Table of crystals that contain silver with their density and Fermi velocity

The table lists the density and Fermi velocity of 10 crystals that contain silver, calculated with LDA in CP2K 2026.2.

| crystal | density (g/cm³) | mean Fermi velocity (×10⁵ m/s) |
|---|---|---|
| Ag3Sn (P-3m1) | 10.026 | 11.4 |
| ZnAg (CsCl type) | 9.741 | 14.9 |
| ZrCdAg2 (Heusler) | 9.661 | 5.7 |
| YCdAg2 (Heusler) | 8.832 | 5.3 |
| TiAg (P4/nmm) | 7.996 | 3.8 |
| InAgO2 (P4/mmm) | 7.652 | 2.5 |
| YAg (CsCl type) | 7.377 | 5.5 |
| AgSbSe2 (R-3m) | 7.185 | 5.5 |
| ScAg (CsCl type) | 6.793 | 4.4 |
| ScAgO2 (P4/mmm) | 5.850 | 2.4 |

The lowest Fermi velocity belongs to ScAgO2 (2.4 ×10⁵ m/s), the highest Fermi velocity to ZnAg (14.9 ×10⁵ m/s). The density and the Fermi velocity tend to rise together: a higher density usually comes with a higher Fermi velocity.

Compare TiAg with AgSbSe2: the density is 7.996 g/cm³ for TiAg and 7.185 g/cm³ for AgSbSe2, while the Fermi velocity is 3.8 ×10⁵ m/s and 5.5 ×10⁵ m/s. So the crystal with the higher density here has the lower Fermi velocity. InAgO2 and ScAg also break the tendency: InAgO2 has the higher density, 7.652 g/cm³ against 6.793 g/cm³, but its Fermi velocity of 2.5 ×10⁵ m/s is lower than the 4.4 ×10⁵ m/s of ScAg. Although the density of ZnAg (9.741 g/cm³) almost equals that of ZrCdAg2 (9.661 g/cm³), their Fermi velocities differ clearly: 14.9 ×10⁵ m/s against 5.7 ×10⁵ m/s.